Calculations with LDA in CP2K 2026.2 gave the volume per atom and density of 10 crystals of four elements shown in the table.

```
crystal      structure  volume per atom (Å³)  density (g/cm³)
Si2Ge3Pb2C        Cmm2                  21.3            6.811
ZrTiN2O           I4mm                  15.4            3.959
Si3GeSnC3         P3m1                  13.6            4.760
Mg6ZnSnSe8        C2/m                  20.7            4.829
Si5Ge4PbC2          Cm                  17.8            5.134
Cd2GeSnAs4        Aem2                  25.9            5.735
Al3Ga2InTe6         Cm                  25.0            6.086
Ga3In3SbAs5         Cm                  25.8            5.629
AlB5P2N4            Cm                  10.9            2.536
ScAlCu2O4         C2/m                  11.0            4.982
```

A larger volume per atom mostly goes with a higher density. ZrTiN2O departs from the tendency relative to ScAlCu2O4: volume per atom 15.4 Å³ against 11.0 Å³, density 3.959 g/cm³ against 4.982 g/cm³. Its density is thus lower although its volume per atom is larger. A further exception is Cd2GeSnAs4, which has the larger volume per atom (25.9 Å³ against 21.3 Å³ for Si2Ge3Pb2C), yet its density is lower than that of Si2Ge3Pb2C (5.735 g/cm³ against 6.811 g/cm³). The density in g/cm³ is 1.6605 times the mean atomic mass in u divided by the volume per atom in Å³. For AlB5P2N4 and ScAlCu2O4, volume per atom is nearly the same, 10.9 Å³ and 11.0 Å³. Density, at 2.536 g/cm³ and 4.982 g/cm³, is clearly different. Of all entries, Cd2GeSnAs4 has the largest volume per atom, at 25.9 Å³, and AlB5P2N4 the smallest, at 10.9 Å³.